## Values of electron–phonon coupling constants in a set of crystals that contain aluminium

For 10 crystals that contain aluminium, the electron–phonon coupling constants were calculated with PBEsol using the unnamed plane-wave code, and the results are collected below. The mean atomic mass is taken from the formulas. It is not an output of the calculations.

| crystal | electron–phonon coupling λ | mean atomic mass (u) |
|---|---|---|
| Al3Cu2Ru (P4/mmm) | 0.198 | 52 |
| TiTaAl2 (I4/mmm) | 0.441 | 71 |
| Al4CuIr (I422) | 0.510 | 61 |
| AlPd (CsCl type) | 0.443 | 67 |
| AlPt (P2_13) | 0.164 | 111 |
| Al5Pt (I4/mcm) | 0.249 | 55 |
| AlSb (Pmmn) | 1.259 | 74 |
| AlNi (P2_13) | 0.160 | 43 |
| Al5Co (P2/m) | 0.300 | 32 |
| AlIr2W (P4/mmm) | 0.197 | 149 |

No clear trend connects mean atomic mass with electron–phonon coupling constant in this set. Of all entries, AlSb has the largest electron–phonon coupling constant, at 1.259, and AlNi the smallest electron–phonon coupling constant, at 0.160.